**Computed shear modulus, elastic constant C11 and bulk modulus in a set of crystals of three elements**

The table below lists shear modulus, elastic constant C11 and bulk modulus for 9 crystals of three elements, calculated with TPSS in VASP 6.6.1.

| crystal | structure | shear modulus (GPa) | C11 (GPa) | bulk modulus (GPa) |
|---|---|---|---|---|
| HfTeF2 | P4/mmm | 40 | 218 | 83.7 |
| LiRuN | P6_3mc | 31 | 255 | 101.8 |
| TaFeSb | half-Heusler | 94 | 348 | 187.2 |
| HfPbO3 | cubic perovskite | 92 | 348 | 175.2 |
| V4CN3 | Pm-3m | 175 | 629 | 327.2 |
| KPbF3 | cubic perovskite | 15 | 92 | 41.6 |
| MgAgSn | half-Heusler | 21 | 82 | 60.2 |
| PbTiO3 | cubic perovskite | 102 | 328 | 188.9 |
| SnPbO3 | cubic perovskite | 88 | 301 | 164.8 |

A higher shear modulus mostly goes together with a higher bulk modulus in this table. An exception is found in HfTeF2 and LiRuN: the shear modulus of HfTeF2 is higher (40 GPa against 31 GPa), but its bulk modulus of 83.7 GPa is lower than the 101.8 GPa of LiRuN. Among these crystals the shear modulus is highest for V4CN3 (175 GPa) and lowest for KPbF3 (15 GPa).